The following table covers 9 crystals of space group Pmmn that contain silicon. It shows their calculated formation energies, obtained with PBE in Quantum ESPRESSO 7.5. Keep in mind that the mean atomic mass is fixed by the formula. It is not an outcome of the calculations.

```
crystal,formation energy (eV/atom),mean atomic mass (u)
HfPd4Si,-0.6352,105
Pd4SiPb,-0.3525,110
HfTiSi2,-0.4956,71
HfNbSi2,-0.4195,82
Pd4SiGe,-0.4425,88
HfTaSi2,-0.3515,104
WMoSi4,-0.4156,65
ZrTaSi2,-0.4045,82
NiSi,-0.4395,43
```

Put the mean atomic mass column next to the formation energy column and no pattern appears. In this set there is no clear link between them. HfPd4Si and HfTaSi2 have nearly the same mean atomic mass, 105 u and 104 u. Their values of formation energy, however, differ clearly: -0.6352 eV/atom against -0.3515 eV/atom.